### Elastic constants C33 of crystals that contain indium

The rows hold 9 crystals that contain indium. Their elastic constants C33 are calculated values, obtained with PET-OMat-S in UPET 0.3.1. Mean atomic masses follow from the formulas. They are not results of the calculations.

| crystal | structure | mean atomic mass (u) | C33 (GPa) |
|---|---|---|---|
| InBi | P4/nmm | 161.9 | 41.00 |
| InAuPdSb | P3m1 | 135.0 | 138.09 |
| In2Pd2Bi | P3m1 | 130.3 | 93.08 |
| GaInTe3 | P6_3/mmc | 113.5 | 52.74 |
| MnInGe | P4/nmm | 80.8 | 158.93 |
| InBAs2 | P-4m2 | 68.9 | 118.05 |
| Ga3In2P5 | R3m | 59.4 | 142.21 |
| Al4InAs4N | R3m | 53.6 | 153.83 |
| Al2In3P4N | R3m | 53.6 | 150.71 |

The highest elastic constant C33 belongs to MnInGe (158.93 GPa), and the lowest elastic constant C33 to InBi (41.00 GPa). Sort the rows by mean atomic mass, and the elastic constant C33 mostly falls. Exceptions exist. Take InAuPdSb: its mean atomic mass, 135.0 u, is higher than that of GaInTe3, 113.5 u. Yet its elastic constant C33, 138.09 GPa, is higher than that of GaInTe3, 52.74 GPa. Here too the tendency fails. The mean atomic mass of MnInGe (80.8 u) is higher than that of Ga3In2P5 (59.4 u), but the elastic constant C33 of MnInGe (158.93 GPa) is higher than that of Ga3In2P5 (142.21 GPa).